The table lists the lattice parameter b and mean nearest-neighbour distance of 7 crystals of space group Cmm2 that contain selenium, calculated with r2SCAN in GPAW 26.7.0. The mean atomic mass is not a result of the calculations. It follows from the chemical formula.

```
crystal	b (Å)	mean nearest-neighbour distance (Å)	mean atomic mass (u)
Zn3PbSe2S2	9.0621	2.425	78
TiVW2Se8	8.7166	2.449	92
In5CuSe4S4	8.1830	2.463	77
TaCu3Se2S2	8.0376	2.353	74
NbCu3Se2S2	8.0231	2.354	63
VCu3Se2S2	7.9119	2.271	58
Cu3AsSe2S2	7.6710	2.348	61
```

Where the mean atomic mass is higher, the lattice parameter b is mostly larger too. Contrary to this tendency, the lattice parameter b of TiVW2Se8 (8.7166 Å) is smaller than that of Zn3PbSe2S2 (9.0621 Å), even though the mean atomic mass of TiVW2Se8 (92 u) is higher than that of Zn3PbSe2S2 (78 u). The largest and smallest values of the lattice parameter b are those of Zn3PbSe2S2 (9.0621 Å) and Cu3AsSe2S2 (7.6710 Å). Moving one element down its group gives the series VCu3Se2S2 7.9119 Å, NbCu3Se2S2 8.0231 Å, TaCu3Se2S2 8.0376 Å, along which the lattice parameter b rises throughout.